### Table of electron affinity, ionisation energy and band gap: films with (001) faces that contain nitrogen

Logged here are 15 films with (001) faces that contain nitrogen with their electron affinity, ionisation energy and band gap, computed at the r2SCAN level using VASP.

| crystal | crystal structure | film | electron affinity (eV) | ionisation energy (eV) | band gap (eV) |
|---|---|---|---|---|---|
| HfMoN2O2(001) | C2/m | 13.0 Å | 5.83 | 7.299 | 1.5 |
| AlGaInN3(001) | P2_1 | 9.8 Å | 4.29 | 6.304 | 2.0 |
| TaNO(001) | C2/m | 6.4 Å | 3.91 | 6.248 | 2.3 |
| SiN2(001) | Pa-3 | 6.7 Å | 2.34 | 6.063 | 3.7 |
| YWN3(001) | C2/c | 11.6 Å | 3.82 | 5.753 | 1.9 |
| AlN(001) | rock salt | 10.1 Å | 1.05 | 4.927 | 3.9 |
| GaAlN2(001) | – | 8 Å, Ga at the surface | 3.03 | 4.248 | 1.2 |
| Sc2AlN3(001) | C2/m | 11.8 Å | 2.52 | 3.693 | 1.2 |
| YSc4N5(001) | I4/m | 6.8 Å | 2.87 | 3.496 | 0.6 |
| YSc2N3(001) | Cmcm | 9.3 Å | 2.79 | 3.417 | 0.6 |
| YN(001) | rock salt | 12.1 Å | 2.70 | 3.326 | 0.6 |
| Hf2N2O(001) | C2/c | 9.6 Å | 1.70 | 2.667 | 1.0 |
| Li4HN(001) | I4_1/a | 7.4 Å | 1.25 | 2.435 | 1.2 |
| ScAlN2(001) | – | 8 Å, Sc at the surface | 1.65 | 2.392 | 0.7 |
| InAlN2(001) | – | 8 Å, In at the surface | 1.47 | 1.796 | 0.3 |

By and large, the electron affinity rises with the ionisation energy. Crystals whose ionisation energy is higher tend to have an electron affinity that is larger. AlN(001) goes against this: its ionisation energy is higher than that of YN(001) (4.927 eV against 3.326 eV), yet its electron affinity is smaller (1.05 eV against 2.70 eV). Mean electron affinity: 3.81 eV for the 3 crystals that contain oxygen, 2.48 eV for all the others.